This table gives calculated density of states near the Fermi level and maximum atomic spin moment for 10 elemental crystals. The calculations used LDA and were run in FLEUR MaX-R8.1. The structures come from an earlier relaxation with PBE.

```
crystal  structure  DOS within 0.2 eV of the Fermi level (states/eV per atom)  max. spin moment of an atom (μB)
Fe             fcc                                                      1.784                               0.0
Rh           Fd-3m                                                      2.369                               0.0
Ni           Fd-3m                                                      2.210                               0.5
Ni             bcc                                                      1.901                               0.6
Ni             hcp                                                      2.097                               0.6
Co             fcc                                                      1.239                               1.6
Co        P6_3/mmc                                                      0.981                               1.6
Co          I4/mmm                                                      1.514                               1.7
Co           Fd-3m                                                      1.368                               1.8
Fe             bcc                                                      1.027                               2.1
```

The highest density of states near the Fermi level belongs to Rh (2.369 states/eV per atom), the lowest density of states near the Fermi level to Co (P6_3/mmc) (0.981 states/eV per atom). The density of states near the Fermi level mostly goes down as the maximum atomic spin moment goes up. Co (Fd-3m) and Co (P6_3/mmc) run the other way. The maximum atomic spin moment of Co (Fd-3m), at 1.8 μB, is larger than the 1.6 μB of Co (P6_3/mmc), yet the density of states near the Fermi level of Co (Fd-3m) is higher, at 1.368 states/eV per atom against 0.981 states/eV per atom. Here is a further case. Fe (fcc) has a maximum atomic spin moment of 0.0 μB and a density of states near the Fermi level of 1.784 states/eV per atom. Ni (hcp) has a larger maximum atomic spin moment of 0.6 μB, yet its density of states near the Fermi level is higher, at 2.097 states/eV per atom. Crystals that contain cobalt (4 of them) average 1.276 states/eV per atom in density of states near the Fermi level, against 1.898 states/eV per atom for the remainder.